**Crystals with the rock-salt structure and their computed band gaps**

I calculated the band gaps of 12 crystals with the rock-salt structure with PBE0, using PySCF, and put the results in the table below. All geometries had been relaxed with PBEsol before I ran these calculations. I didn't compute the mean atomic mass. It is simply worked out from the formula.

<table>
<tr><th>crystal</th><th>mean atomic mass (u)</th><th>band gap (eV)</th></tr>
<tr><td>CsF</td><td>75.95</td><td>8.06</td></tr>
<tr><td>BaTe</td><td>132.47</td><td>2.67</td></tr>
<tr><td>CaSe</td><td>59.52</td><td>3.75</td></tr>
<tr><td>PbS</td><td>119.63</td><td>1.45</td></tr>
<tr><td>TlBr</td><td>142.14</td><td>3.24</td></tr>
<tr><td>LiCl</td><td>21.20</td><td>8.72</td></tr>
<tr><td>SrSe</td><td>83.30</td><td>4.13</td></tr>
<tr><td>CsH</td><td>66.96</td><td>3.30</td></tr>
<tr><td>LiBr</td><td>43.42</td><td>6.99</td></tr>
<tr><td>TlI</td><td>165.64</td><td>3.01</td></tr>
<tr><td>BaSe</td><td>108.15</td><td>3.51</td></tr>
<tr><td>NaBr</td><td>51.45</td><td>6.03</td></tr>
</table>

- The band gap ranges from 1.45 eV for PbS up to 8.72 eV for LiCl.
- The mean atomic mass and the band gap run against each other fairly well: a higher mean atomic mass mostly means a smaller band gap, with some exceptions.
- One case that doesn't fit is CsF compared with CaSe. The mean atomic mass of CsF is 75.95 u and that of CaSe is 59.52 u, but the band gap of CsF (8.06 eV) is larger than the 3.75 eV of CaSe.
- Going down the group (CaSe 3.75 eV, SrSe 4.13 eV, BaSe 3.51 eV), the band gap doesn't change in one direction all the way.